Calculated maximum atomic spin moment, band gap on the k-point mesh and formation energy for crystals that contain fluorine

We calculated the maximum atomic spin moment, band gap on the k-point mesh and formation energy of 8 crystals that contain fluorine. The method was PBE+U. The program was VASP. The results are collected in the table below. Gaps under 0.1 eV are given as zero.

```
crystal     structure  max. spin moment of an atom (μB)  gap on the k-point mesh (eV)  formation energy (eV/atom)
RbZrMnF7         Cmcm                              4.69                          4.63                       −3.62
Rb3MnCu2F9     P4/mmm                              4.57                          0.00                       −2.58
FeAg2F5      I4_1/amd                              4.31                          1.44                       −1.85
MnBi2O2F5         P-1                              3.87                          1.22                       −2.44
CsRbMn2F8      P4/nmm                              3.86                          0.50                       −2.95
Na2MgCoF7        Imma                              3.28                          2.22                       −2.98
Cs2NaCrF6        R-3m                              2.91                          4.13                       −3.12
CaVAgF6         P-31c                              1.89                          2.33                       −3.11
```

The band gap on the k-point mesh and the formation energy tend to move in opposite directions. Where the band gap on the k-point mesh is larger, the formation energy is usually lower. A few crystals may not follow this. Be careful with this trend. For FeAg2F5, the band gap on the k-point mesh is 1.44 eV and the formation energy is −1.85 eV/atom. For Rb3MnCu2F9, the band gap on the k-point mesh is 0.00 eV and the formation energy is −2.58 eV/atom. Here the larger band gap on the k-point mesh comes with a formation energy that is higher.